# Lattice parameters a of crystals of space group P3m1 that contain nitrogen from calculation

Below are 10 crystals of space group P3m1 that contain nitrogen. Their lattice parameters a come from AM05 calculations carried out in SIESTA. The mean atomic mass was obtained from the chemical formula rather than from the calculations.

<table>
<tr><th>crystal</th><th>mean atomic mass (u)</th><th>a (Å)</th></tr>
<tr><td>W2MoN3</td><td>84.3</td><td>2.8945</td></tr>
<tr><td>AlWN2</td><td>59.7</td><td>2.9709</td></tr>
<tr><td>TaVN</td><td>82.0</td><td>2.9810</td></tr>
<tr><td>InBN2</td><td>38.4</td><td>3.0511</td></tr>
<tr><td>TaNbN</td><td>96.0</td><td>3.0946</td></tr>
<tr><td>ZrTiNbN3</td><td>45.7</td><td>3.1026</td></tr>
<tr><td>YAlN2</td><td>36.0</td><td>3.4569</td></tr>
<tr><td>Ga2PN</td><td>46.1</td><td>3.5263</td></tr>
<tr><td>GaInAsN</td><td>68.4</td><td>3.6723</td></tr>
<tr><td>In2PN</td><td>68.7</td><td>3.8559</td></tr>
</table>

In2PN has the largest lattice parameter a in the table, 3.8559 Å, and W2MoN3 the smallest, 2.8945 Å. In this table, the mean atomic mass and the lattice parameter a show no clear relation.